The table lists the minimum direct gap, lattice parameter c, density and mean nearest-neighbour distance of 6 crystals of the CdI2 type, as calculated at the r2SCAN+D4 level with VASP 6.6.1.

```json
[
  {"crystal": "SiSe2", "minimum direct gap (eV)": 1.471, "c (Å)": 6.20, "density (g/cm³)": 4.7, "mean nearest-neighbour distance (Å)": 2.462},
  {"crystal": "MgI2", "minimum direct gap (eV)": 4.534, "c (Å)": 6.96, "density (g/cm³)": 4.4, "mean nearest-neighbour distance (Å)": 2.922},
  {"crystal": "MgBr2", "minimum direct gap (eV)": 5.231, "c (Å)": 6.33, "density (g/cm³)": 3.8, "mean nearest-neighbour distance (Å)": 2.668},
  {"crystal": "MgCl2", "minimum direct gap (eV)": 6.458, "c (Å)": 5.87, "density (g/cm³)": 2.4, "mean nearest-neighbour distance (Å)": 2.495},
  {"crystal": "BeCl2", "minimum direct gap (eV)": 6.934, "c (Å)": 5.76, "density (g/cm³)": 2.5, "mean nearest-neighbour distance (Å)": 2.254},
  {"crystal": "MgF2", "minimum direct gap (eV)": 7.882, "c (Å)": 4.31, "density (g/cm³)": 3.0, "mean nearest-neighbour distance (Å)": 1.992}
]
```

A tendency is observed for the lattice parameter c to be smaller where the minimum direct gap is larger. A departure from this tendency is seen for MgI2 and SiSe2. Although the minimum direct gap of MgI2 (4.534 eV) is larger than that of SiSe2 (1.471 eV), its lattice parameter c is larger, at 6.96 Å against 6.20 Å. The extremes of the minimum direct gap are given by MgF2 with 7.882 eV at the upper end and by SiSe2 with 1.471 eV at the lower end. Descending one group in the series MgF2 7.882 eV, MgCl2 6.458 eV, MgBr2 5.231 eV, MgI2 4.534 eV, with all other elements unchanged, leads to a lower minimum direct gap at each step.